Crystals of space group R-3: minimum direct gaps

In this section I turn to 10 crystals of space group R-3. Their minimum direct gaps, as listed below, come from calculations with SCAN that I carried out in VASP. I did not relax the structures with the method used for the properties but beforehand, with r2SCAN. I have included the mean atomic mass for reference. It is taken from the formula, not computed.

| crystal | mean atomic mass (u) | minimum direct gap (eV) |
|---|---|---|
| LaScB2Te6 | 97.1 | 1.393 |
| LaScB2Se6 | 67.9 | 2.105 |
| CdSnO3 | 55.8 | 1.737 |
| AgNbO3 | 49.8 | 2.611 |
| ScInO3 | 41.6 | 3.976 |
| LaScB2S6 | 39.8 | 2.422 |
| Na3YCl6 | 37.1 | 5.970 |
| LaScB2O6 | 30.1 | 5.323 |
| LiAsF6 | 24.5 | 6.430 |
| Al6MoO12 | 23.7 | 2.843 |

There is a tendency, though not a strict one, for the minimum direct gap to decrease as the mean atomic mass increases. A counterexample: Na3YCl6 (mean atomic mass 37.1 u, minimum direct gap 5.970 eV) and Al6MoO12 (mean atomic mass 23.7 u, minimum direct gap 2.843 eV). The mean atomic mass of Na3YCl6 is higher, yet its minimum direct gap is larger. Along LaScB2O6 5.323 eV, LaScB2S6 2.422 eV, LaScB2Se6 2.105 eV, LaScB2Te6 1.393 eV, with one element replaced by the next one down its group each time, the minimum direct gap decreases without interruption. Of the crystals in the table, LiAsF6 has the largest minimum direct gap, 6.430 eV, and LaScB2Te6 the smallest, 1.393 eV. Some of these crystals exist only on paper, and calculations of this kind cannot settle whether all of them can be made.